# Films that contain aluminium, with calculated electron affinity, ionisation energy and minimum direct gap

This entry recorded the electron affinity, ionisation energy and minimum direct gap of 10 films that contain aluminium. All values were calculated at the PBE0@PBE level with GPAW. Before these calculations, all structures had been relaxed using PBEsol.

| crystal | crystal structure | film | electron affinity (eV) | ionisation energy (eV) | minimum direct gap (eV) |
|---|---|---|---|---|---|
| AlHO2(010) | Pnma | 7.1 Å | 1.9 | 8.306 | 6.45 |
| Al2O3(11-20) | R-3 | 9.6 Å | 2.8 | 9.053 | 6.23 |
| GaAlN2(100) | P-4m2 | 11.0 Å | 2.9 | 6.971 | 4.24 |
| AlInS3(11-20) | R3c | 9.4 Å | 4.1 | 7.233 | 3.11 |
| AlAs(110) | – | 14 Å, As at the surface | 4.0 | 6.131 | 2.72 |
| Al2In2As3P(010) | Cm | 10.3 Å | 3.8 | 5.909 | 2.51 |
| Al2GaIn3N6(010) | Cm | 14.9 Å | 3.9 | 6.351 | 2.42 |
| Al3In2As5(100) | Imm2 | 8.3 Å | 3.6 | 5.949 | 2.39 |
| Al6Sb3AsP2(010) | Cm | 18.6 Å | 3.8 | 5.417 | 2.17 |
| AlIn2SbP2(010) | Imm2 | 10.6 Å | 3.7 | 5.324 | 1.97 |

Crystals with a larger minimum direct gap tended to have a higher ionisation energy as well. An exception was AlHO2(010): its minimum direct gap of 6.45 eV was larger than the 6.23 eV of Al2O3(11-20), yet its ionisation energy, 8.306 eV, was lower than that of Al2O3(11-20), 9.053 eV. The ionisation energy ranged from 5.324 eV for AlIn2SbP2(010) to 9.053 eV for Al2O3(11-20). Divided into the 3 crystals that contain phosphorus and the remaining ones, the table gave mean values of ionisation energy of 5.550 eV and 7.142 eV.